## Elastic constant C13, lattice parameter a, minimum optical phonon frequency and Poisson's ratio for a set of crystals of space group I-4m2 that contain sulfur

The table lists elastic constant C13, lattice parameter a, minimum optical phonon frequency and Poisson's ratio for 10 crystals of space group I-4m2 that contain sulfur, calculated with Stillinger-Weber in LAMMPS.

```
crystal    C13 (GPa)  a (Å)  min. optical phonon at Γ (cm⁻¹)  Poisson's ratio
Hg3TeS2         49.2  4.245                            51.97           0.3558
Hg3Se2S         46.4  4.244                            54.64           0.3393
Zn4CdS5         58.1  3.913                            55.98           0.3439
ZnHg2S3         59.8  4.033                            57.13           0.3675
Cd4HgS5         41.9  4.128                            58.13           0.2488
Zn5Se4S         55.1  3.971                            61.15           0.3135
Zn2HgS3         62.0  3.936                            67.69           0.3705
Cd2HgSe2S       39.7  4.223                            68.55           0.2756
Cd3Se2S         37.2  4.224                            87.55           0.2457
Zn3Se2S         61.0  3.947                            94.76           0.3145
```

The elastic constant C13 is highest for Zn2HgS3 (62.0 GPa) and lowest for Cd3Se2S (37.2 GPa). In this table, a higher elastic constant C13 usually comes with a higher Poisson's ratio. The tendency fails for Zn3Se2S compared with Hg3TeS2. Its elastic constant C13 is higher (61.0 GPa against 49.2 GPa), but its Poisson's ratio is lower (0.3145 against 0.3558). Along Zn3Se2S 61.0 GPa, Cd3Se2S 37.2 GPa, Hg3Se2S 46.4 GPa the elastic constant C13 changes direction at least once going down the group. Averaged over the 5 crystals that contain zinc, the elastic constant C13 is 59.2 GPa, against 42.9 GPa for the rest.